For 8 crystals of 5 elements, the table gives the minimum direct gap, density and mean nearest-neighbour distance. These are calculated values, obtained with r2SCAN in VASP. The mean atomic mass is fixed by the composition, so it is given here without any calculation.

| crystal | structure | minimum direct gap (eV) | mean atomic mass (u) | density (g/cm³) | mean nearest-neighbour distance (Å) |
|---|---|---|---|---|---|
| MgAlInTe2S2 | C2 | 2.0 | 69.35 | 3.9 | 2.43 |
| ScAlCdTe2S2 | C2 | 2.2 | 71.95 | 4.0 | 2.44 |
| CsRbPdBr5Cl | Imm2 | 0.8 | 84.42 | 4.3 | 2.73 |
| Sc3Al3Ga5BN12 | P31m | 2.7 | 30.97 | 4.5 | 1.88 |
| BaCa3Nb2Al2O12 | I4mm | 1.3 | 34.47 | 4.8 | 2.06 |
| NaLaHfSnO6 | F-43m | 3.6 | 55.51 | 6.9 | 2.19 |
| NaLiLa2Hf4O12 | P1 | 4.4 | 60.68 | 7.8 | 2.11 |
| ZrTiSnPb3O9 | Cm | 3.4 | 68.23 | 8.3 | 2.07 |

As a rule of thumb, a higher mean atomic mass goes with a larger mean nearest-neighbour distance in this table, with some exceptions. One exception: ZrTiSnPb3O9 has a higher mean atomic mass than NaLaHfSnO6 (68.23 u against 55.51 u), while its mean nearest-neighbour distance is smaller (2.07 Å against 2.19 Å).